# Table of minimum direct gap and volume per atom for crystals of space group P3m1

Calculations with PBE+D3 in CP2K 2026.2 supply the minimum direct gap and volume per atom of the 14 crystals of space group P3m1 shown below. The values of mean atomic mass are taken from the formula of each crystal and were not calculated.

```
crystal   mean atomic mass (u)  minimum direct gap (eV)  volume per atom (Å³)
AlBP2                    24.93                      0.9                  15.9
Si5SnC6                  27.60                      2.5                  11.3
Ga3As2P                  65.00                      0.5                  22.5
Ga2InP3                  57.86                      0.8                  22.4
Ga6AsP5                  54.01                      1.1                  21.1
AlGa2P3                  43.23                      1.8                  20.6
MgZn2O3                  33.84                      1.1                  12.3
ZnCdTeSe                 96.09                      0.7                  28.8
In6AsP5                  76.56                      0.2                  26.6
Zn5SnS6                  53.16                      0.9                  21.3
ZnCd2S3                  64.40                      1.2                  23.3
Al6AsP5                  32.64                      2.3                  21.0
Cd2HgS3                  86.93                      0.4                  25.5
AlInP2                   50.94                      1.5                  23.2
```

As a rule, the mean atomic mass and the minimum direct gap move in opposite directions in this table, although individual crystals may depart from this. An exception is found in AlInP2 and AlBP2. The mean atomic mass of AlInP2 is higher (50.94 u against 24.93 u), but its minimum direct gap, at 1.5 eV, is larger than that of AlBP2, at 0.9 eV. At the upper end of the range in minimum direct gap stands Si5SnC6, with 2.5 eV. At the lower end stands In6AsP5, with 0.2 eV.